**Calculated density and formation energy of crystals of space group Pm-3m**

The table lists the density and formation energy of 13 crystals of space group Pm-3m, as calculated with LDA in VASP. Mean atomic masses are obtained from the formulas alone and were not calculated.

| crystal | density (g/cm³) | formation energy (eV/atom) | mean atomic mass (u) |
|---|---|---|---|
| Hf4C3N | 13.5 | -1.3844 | 96 |
| Ta4P3C | 11.9 | -0.2891 | 104 |
| TaMo3C4 | 10.5 | -0.0995 | 65 |
| La3LuN4 | 8.1 | -1.6228 | 81 |
| Zr4C3N | 7.0 | -1.2836 | 52 |
| ZrV3N4 | 6.7 | -1.4497 | 38 |
| Ti3InN4 | 6.5 | -1.3827 | 39 |
| MgZn3O4 | 6.3 | -2.0023 | 36 |
| LaY3Se4 | 6.3 | -1.9139 | 90 |
| NiRu3Si8 | 5.7 | -0.3743 | 49 |
| Ti4C3N | 5.2 | -1.2653 | 30 |
| Sc8Al4CuAg3 | 4.8 | -0.3704 | 53 |
| MgSc3O | 3.4 | -1.4461 | 35 |

Within this set of crystals, the formation energy shows no evident dependence on the mean atomic mass. In the series Ti4C3N -1.2653 eV/atom, Zr4C3N -1.2836 eV/atom, Hf4C3N -1.3844 eV/atom, a single element is replaced by the next one down its group, and the formation energy falls at each step. The formation energy ranges from -2.0023 eV/atom for MgZn3O4 to -0.0995 eV/atom for TaMo3C4.